For 10 films that contain oxygen, the surface energy and band gap were computed with r2SCAN using VASP 6.6.1, and the results are given in the table.

| crystal | crystal structure | film | surface energy (J/m²) | band gap (eV) |
|---|---|---|---|---|
| Ba2Cu3O5(100) | Cmmm | 4.0 Å | 0.816 | 0.00 |
| ZnCdO2(11-20) | P3m1 | 5.1 Å | 0.905 | 1.40 |
| CsRbO2(100) | Imm2 | 10.5 Å | 0.422 | 1.40 |
| Ba2SnPbO6(100) | I4/m | 5.9 Å | 0.925 | 1.49 |
| Sr2HfSiO6(110) | Fm-3m | 10.9 Å | 2.635 | 1.71 |
| InHO2(100) | Pmn2_1 | 10.0 Å | 1.365 | 2.17 |
| LiNbO3(11-20) | R3c | 10.3 Å | 1.211 | 3.59 |
| MgSc2GeO6(010) | P2_1/c | 10.6 Å | 1.623 | 3.59 |
| RbSrCO3F(11-20) | P-6m2 | 5.3 Å | 0.500 | 4.23 |
| KBrO3(11-20) | R3m | 11.9 Å | 0.199 | 4.44 |

Values of the surface energy extend from 2.635 J/m² in the case of Sr2HfSiO6(110) to 0.199 J/m² in the case of KBrO3(11-20). Within this set, the band gap does not follow the surface energy in any recognizable way.